### Results for crystals that contain nickel, Debye temperature, mean nearest-neighbour distance, Poisson's ratio and bulk modulus

Below are the Debye temperature, mean nearest-neighbour distance, Poisson's ratio and bulk modulus for 11 crystals that contain nickel, calculated with EAM as implemented in LAMMPS 22 Jul 2025. Calculations like these do not tell us whether all of these crystals can actually be made, and some of them exist only on paper.

| crystal | structure | elastic Debye temperature (K) | mean nearest-neighbour distance (Å) | Poisson's ratio | bulk modulus (GPa) |
|---|---|---|---|---|---|
| Fe3Co3Ni5Pt | Pm | 359.5 | 2.4880 | 0.34 | 170.17 |
| Fe3Ni4Pt | P4/mmm | 336.9 | 2.4833 | 0.35 | 169.90 |
| Fe2Ni5Pd4Pt | Pm | 298.6 | 2.5564 | 0.36 | 160.68 |
| FeNi2Cu | P2/m | 404.1 | 2.5134 | 0.30 | 143.86 |
| NiCu9Pt2 | Cmmm | 321.0 | 2.5229 | 0.33 | 154.15 |
| Fe6Co5Ni | Pmmm | 409.9 | 2.4549 | 0.34 | 177.18 |
| Co3NiCu4 | Pm | 398.1 | 2.5015 | 0.30 | 141.50 |
| FeNi3Pt4 | P4mm | 270.6 | 2.5407 | 0.38 | 214.53 |
| CoNi12PdPt2 | Fmm2 | 355.2 | 2.4867 | 0.34 | 184.98 |
| Co3Ni2Pd5 | P3m1 | 321.5 | 2.5783 | 0.36 | 169.32 |
| FeNiCu5Pt | Amm2 | 317.8 | 2.5179 | 0.33 | 137.49 |

As a rough rule in this table, the mean nearest-neighbour distance is smaller for crystals whose Debye temperature is higher, although not every pair follows it. This does not hold for FeNi2Cu and Fe3Ni4Pt: the Debye temperature of FeNi2Cu is higher (404.1 K compared with 336.9 K), but its mean nearest-neighbour distance is larger, 2.5134 Å against 2.4833 Å. The mean Debye temperature is 322.8 K over the 7 crystals that contain platinum and 383.4 K over the others. The Debye temperature spans from 270.6 K for FeNi3Pt4 up to 409.9 K for Fe6Co5Ni.